Minimum optical phonon frequency, band gap and bulk modulus for a set of crystals that contain selenium

We calculated the minimum optical phonon frequency, band gap and bulk modulus of 12 crystals that contain selenium with PBEsol, using VASP 6.6.1. The results are given in the table.

| crystal | structure | min. optical phonon at Γ (cm⁻¹) | band gap (eV) | bulk modulus (GPa) |
|---|---|---|---|---|
| GeSn3Se4 | R3m | 44.25 | 0.00 | 46.89 |
| GeSnSe2 | Pm | 51.53 | 0.00 | 46.23 |
| SnPb2Se2S | Immm | -87.99 | 0.00 | 56.44 |
| ZnCu2SiSe4 | I-42m | 60.49 | 0.38 | 73.64 |
| Mg3ZnTeSe2S | Amm2 | 40.07 | 0.78 | 48.35 |
| LiBiSe2 | R-3m | 70.47 | 0.90 | 41.89 |
| BPSe4 | I-4 | 70.52 | 0.91 | 29.96 |
| Ca4Te3Se | Pm-3m | 55.92 | 1.45 | 42.60 |
| Sr2Cu2SeSF2 | P4mm | 67.11 | 1.49 | 71.54 |
| SrZrSeO2 | P4/mmm | -159.65 | 1.80 | 109.04 |
| Mg4TeSe3 | P-43m | 64.56 | 2.02 | 44.61 |
| Li6SeS2 | I4/mmm | 115.47 | 2.99 | 39.74 |

The bulk modulus tends to be lower in crystals whose minimum optical phonon frequency is higher. Sr2Cu2SeSF2 and GeSnSe2 go against this tendency. The minimum optical phonon frequency of Sr2Cu2SeSF2 is higher (67.11 cm⁻¹ against 51.53 cm⁻¹), yet its bulk modulus is higher (71.54 GPa against 46.23 GPa). The highest bulk modulus in the table is that of SrZrSeO2, 109.04 GPa. The lowest is that of BPSe4, 29.96 GPa.

Calculated with PBEsol, band gaps are usually smaller than in measurements. In the table, imaginary phonon frequencies are given with a negative sign. Any structure with such a frequency is unstable in this form.